## Computed elastic constant C44, lattice parameter a and elastic constant C11 for a set of crystals of space group I4_1/a

For 20 crystals of space group I4_1/a, the elastic constant C44, lattice parameter a and elastic constant C11 listed here were obtained from calculations with PET-OMAD-S, carried out in UPET.

```
crystal  C44 (GPa)   a (Å)  C11 (GPa)
SrWS4        15.13  6.2454         59
BiVO4        46.41  5.1094        200
BaWO4        26.12  5.6197         94
HfGeO4       77.75  4.8445        419
CaMoO4       32.68  5.2025        141
SrMoS4       14.75  6.1920         56
HfSiO4       96.90  4.7125        453
LaAsO4       24.55  5.2682        170
WPbS4        11.72  6.1813         63
SrMoO4       32.93  5.3819        116
ZrGeO4       73.63  4.8664        396
NaIO4        10.10  5.3753         48
RbTcO4        9.38  5.8238         29
YAsO4        57.65  5.0069        252
MoPbO4       24.07  5.4298        107
SnSiO4       51.59  4.6805        395
VAlO4        34.33  4.4655        312
WPbSe4        9.10  6.4180         57
CaWO4        27.99  5.2248        143
BiSbO4       22.61  5.3328        190
```

The highest elastic constant C44 in the table belongs to HfSiO4 (96.90 GPa). The lowest is that of WPbSe4 (9.10 GPa). In general, a higher elastic constant C11 is accompanied by a higher elastic constant C44, though the relation is not strict. An exception is found in BiSbO4 and SrMoO4. The elastic constant C11 of BiSbO4 is higher (190 GPa against 116 GPa), but its elastic constant C44, at 22.61 GPa, is lower than that of SrMoO4, at 32.93 GPa. A mean elastic constant C44 of 40.54 GPa is found for the 16 crystals that contain oxygen, and one of 12.68 GPa for all other crystals in the table.